For 6 point defects in crystals that contain gallium we ran PBE+D3(BJ) calculations in VASP 6.6.1. The table shows the resulting gap between filled and empty levels and maximum atomic spin moment.

```
crystal	crystal structure	defect	gap between filled and empty levels (eV)	max. spin moment of an atom (μB)
Ga3InSe2S2	P3m1	S-on-In antisite, cell of 32 atoms	0.28	0.332
GaInSe2	P-6m2	Se-on-Ga antisite, cell of 32 atoms	0.19	0.313
GaSBr	Pmmn	Te-doped, cell of 24 atoms	0.32	0.413
GaSe	R3m	Ga-on-Se antisite (site 1 of 2), cell of 52 atoms	0.00	0.142
Ga3InS4	P3m1	As-doped, cell of 32 atoms	0.00	0.264
GaBPN	P-6m2	C-doped, cell of 36 atoms	0.19	0.335
```

If you compare pairs of crystals, the one with the larger maximum atomic spin moment mostly also has the larger gap between filled and empty levels. The tendency does not hold for C-doped GaBPN and the S-on-In antisite in Ga3InSe2S2. The maximum atomic spin moment of C-doped GaBPN is 0.335 μB and that of the S-on-In antisite in Ga3InSe2S2 is 0.332 μB, but the gap between filled and empty levels of C-doped GaBPN (0.19 eV) is smaller than that of the S-on-In antisite in Ga3InSe2S2 (0.28 eV).